Here 10 crystals of four elements are listed with net spin moment per atom and band gap on the k-point mesh. These values were calculated in VASP 6.6.1 with r2SCAN. Relaxation of the structures was done separately, with PBE+U. A gap below 0.1 eV counts as zero.

```
crystal      structure  net moment per atom (μB)  gap on the k-point mesh (eV)
K2Nb4Fe2O13       C2/m                      0.38                          0.00
Zn2CrFeO5     P6_3/mmc                      0.89                          0.15
LiMnSi2O6         C2/c                      0.40                          0.30
MnTlSnF7          Cmcm                      0.00                          2.82
LiVPtO4           Imma                      0.00                          0.41
Ca4Mn6WO16        Fmm2                      0.00                          0.47
CaFe2GeO6           C2                      0.00                          1.61
Li5Mn3P4O16         Pm                      0.50                          0.00
VTl4HgO5          Cmcm                      0.00                          0.47
V2Mn2Co2O9       P-3c1                      1.07                          0.35
```

The table shows a tendency. As the net spin moment per atom grows, the band gap on the k-point mesh mostly falls. The tendency fails for V2Mn2Co2O9 and K2Nb4Fe2O13. The net spin moment per atom is 1.07 μB for V2Mn2Co2O9 and 0.38 μB for K2Nb4Fe2O13. The band gap on the k-point mesh is 0.35 eV for V2Mn2Co2O9 and 0.00 eV for K2Nb4Fe2O13, so that of V2Mn2Co2O9 is larger.